Using GPAW with PBE, we computed the work function and density of states near the Fermi level of 14 films that contain germanium. The table gives the values. Structure relaxation had been done in advance, with PBEsol.

| crystal | crystal structure | film | work function (eV) | DOS within 0.2 eV of the Fermi level (states/eV per atom) |
|---|---|---|---|---|
| TiGe2(010) | – | 11 Å, Ge at the surface | 4.53 | 0.5 |
| TiSiGe(001) | P2/c | 12.0 Å | 4.68 | 0.6 |
| Co4SiGe3(010) | Cm | 9.1 Å | 4.66 | 0.8 |
| WSiGe(100) | I4mm | 8.1 Å | 4.83 | 0.5 |
| TaGe2(0001) | P6_222 | 6.7 Å | 4.36 | 0.9 |
| RhGe(001) | Pnma | 16.1 Å | 4.54 | 0.4 |
| PdPtGe2(010) | – | 7 Å, Pd at the surface | 4.59 | 0.4 |
| NbGeSb(100) | P4/nmm | 7.4 Å | 4.35 | 0.8 |
| NiPtSiGe(100) | Pmn2_1 | 7.0 Å | 4.75 | 0.5 |
| NbCo6Ge6(10-11) | P6/mmm | 7.5 Å | 4.77 | 0.8 |
| SrCo2Ge2(101) | I4/mmm | 3.7 Å | 4.59 | 1.0 |
| SrNi2Ge2(100) | I4/mmm | 6.2 Å | 3.58 | 0.5 |
| Si3Ge2C(100) | I-4m2 | 7.2 Å | 4.60 | 0.2 |
| AlNi4Ge3(001) | – | 12 Å, Al at the surface | 3.93 | 0.3 |

No clear trend linked the density of states near the Fermi level to the work function in this set of crystals. The work function was largest for WSiGe(100) (4.83 eV) and smallest for SrNi2Ge2(100) (3.58 eV).